For 9 crystals of four elements, the volume per atom, minimum direct gap and effective electron mass were calculated with PBEsol in VASP. The values are collected in the following table.

| crystal | structure | volume per atom (Å³) | minimum direct gap (eV) | electron mass (mₑ) |
|---|---|---|---|---|
| YCuSO | R3m | 15.8 | 1.052 | 0.312 |
| Mg4PNCl2 | I-4m2 | 17.0 | 1.751 | 0.232 |
| CaZnHgS3 | P3m1 | 24.7 | 0.750 | 0.123 |
| Na2MgGeO4 | Pmm2 | 10.4 | 0.341 | 0.258 |
| AlPb2SbO6 | P4/mmm | 12.1 | 1.021 | 0.332 |
| Na2Li2SO | R3m | 15.3 | 2.253 | 0.375 |
| LiH2BrO | Cmcm | 12.2 | 4.514 | 0.374 |
| Li2WSnO6 | R3 | 10.4 | 3.010 | 0.805 |
| AlGa3SbAs3 | Pmm2 | 24.1 | 0.306 | 0.030 |

The table shows a tendency for the volume per atom to be smaller in crystals whose effective electron mass is larger. The comparison of Na2Li2SO with Na2MgGeO4 departs from the trend: the effective electron mass is 0.375 mₑ for Na2Li2SO and 0.258 mₑ for Na2MgGeO4, but the volume per atom is 15.3 Å³ and 10.4 Å³, so Na2Li2SO has the larger value. Averaged over the 6 crystals that contain oxygen, the volume per atom is 12.7 Å³. For the remaining crystals the mean is 21.9 Å³.